Calculations with r2SCAN+rVV10 in the unnamed plane-wave code supplied the volume per atom and density shown below for 13 crystals that contain oxygen. The mean atomic mass is not a calculated result but follows directly from the formula.

```
crystal                    mean atomic mass (u)  volume per atom (Å³)  density (g/cm³)
TiO2 (I4_1/amd)                            26.6                  11.3              3.9
SrO (P6_3/mmc)                             51.8                  20.1              4.3
V2O5 (C2/c)                                26.0                  10.1              4.3
Ga2GeO4 (P-42m)                            39.4                  14.1              4.7
ZnO (P6_3/mmc)                             40.7                  11.2              6.0
BaTiO3 (P1)                                46.6                  12.8              6.0
Ga2O3 (P-3m1)                              37.5                  10.3              6.0
BaTiO3 (P4mm)                              46.6                  12.8              6.1
Ba2HfO4 (P4/mmm)                           73.9                  20.2              6.1
BaTiO3 (cubic perovskite)                  46.6                  12.6              6.1
MgHg2O3 (Cmmm)                             78.9                  15.7              8.3
EuO (rock salt)                            84.0                  16.5              8.4
TlSbO2 (I4_1/amd)                          89.5                  17.0              8.7
```

As a rule, though not without exceptions, the crystals whose volume per atom is larger also have the higher mean atomic mass. Compared with BaTiO3 (cubic perovskite), Ga2GeO4 has the larger volume per atom (14.1 Å³ against 12.6 Å³) and yet the lower mean atomic mass (39.4 u against 46.6 u). A further exception is found in SrO and MgHg2O3. Although the volume per atom of SrO is larger, at 20.1 Å³ compared with 15.7 Å³, its mean atomic mass (51.8 u) is lower than that of MgHg2O3 (78.9 u). At one end of the range stands Ba2HfO4, with a volume per atom of 20.2 Å³. At the other stands V2O5, with 10.1 Å³.